Calculated with r2SCAN in VASP, the band gap and effective hole mass of 15 crystals that contain indium are set out below. The geometries were taken from an earlier relaxation with PBEsol.

```
crystal     structure  band gap (eV)  hole mass (mₑ)
Sc6AlInN8       P-42m            2.7             3.1
NbInO4          P-4m2            2.4             1.5
Al2GaInO6       P-3m1            3.4             1.5
AlInBN3          P2_1            2.8             1.0
Sc2In3B3N8         Pm            1.2             0.6
ScAl2In2N5        R3m            1.6             0.6
K2AlInTe4       I-42m            1.6             0.6
Al2Ga5InN8      I-4m2            2.2             0.5
YSc3In3N7         R3m            1.5             0.4
Y2Sc2InN5         R3m            1.0             0.4
Lu2InN3        I4/mmm            1.3             0.4
Al2GaInP4          Cm            1.7             0.3
Al5InAs4P2       Pmm2            1.6             0.3
Ga3In2P5          R3m            1.2             0.3
AlIn2As3       C222_1            0.9             0.2
```

The largest band gap in the table belongs to Al2GaInO6, at 3.4 eV, and the smallest to AlIn2As3, at 0.9 eV. On the whole, a larger effective hole mass goes with a larger band gap. The tendency does not hold for Sc2In3B3N8 and Al2GaInP4. Here the crystal with the larger effective hole mass, Sc2In3B3N8 (0.6 mₑ against 0.3 mₑ), has the smaller band gap (1.2 eV against 1.7 eV).

It should be borne in mind that calculations such as these do not establish whether the crystals can be made. Several exist only on paper.